Calculated substitution energy and distance to the site's neighbours of point defects in crystals that contain aluminium

We calculated the substitution energy and distance to the site's neighbours of 13 point defects in crystals that contain aluminium. The method was r2SCAN, and the program was the unnamed code.

```
crystal     crystal structure                                                               defect  substitution energy (eV)  mean distance to neighbours (Å)
Al                        fcc                                           Sb-doped, cell of 36 atoms                     1.268                           2.9296
AlAgSe2            I2_12_12_1  Pb-doped, −1.5% biaxial strain in the (100) plane, cell of 32 atoms                     1.755                           2.9211
TiAl                     C2/m                                           Nb-doped, cell of 36 atoms                     0.340                           2.8591
TaNbAl6                  Cmmm  W-doped, −0.75% biaxial strain in the (010) plane, cell of 32 atoms                     1.219                           2.7893
AlPt3              Cu3Au type                                           Pd-doped, cell of 32 atoms                     0.149                           2.7474
Al3CuPt                  P3m1   Ag-doped, +2% biaxial strain in the (0001) plane, cell of 45 atoms                     2.948                           2.7325
Al8SbAs7                   C2                                           Sn-doped, cell of 32 atoms                     1.974                           2.7118
MnAl                   P4/mmm                                           Ge-doped, cell of 32 atoms                     0.483                           2.6710
Al2CoAg                P4/mmm                                           Pb-doped, cell of 32 atoms                     2.557                           2.6564
AlCuSiSe4                Ama2                                           Ag-doped, cell of 42 atoms                     0.372                           2.5913
CaAl8Au4Si               P4mm                                           Pt-doped, cell of 28 atoms                    -1.162                           2.4946
AlIn5N6                  P3m1                                            C-doped, cell of 36 atoms                     3.164                           2.1575
AlGaAsN                  Pmm2                                            C-doped, cell of 32 atoms                     1.921                           2.0143
```

For these crystals, the distance to the site's neighbours and the substitution energy do not seem to be related. Of all crystals here, Sb-doped Al has the largest distance to the site's neighbours. Its value is 2.9296 Å. The smallest distance to the site's neighbours belongs to C-doped AlGaAsN, with 2.0143 Å.

All defects here carry no charge. The energies assume that atoms are exchanged with the pure elements.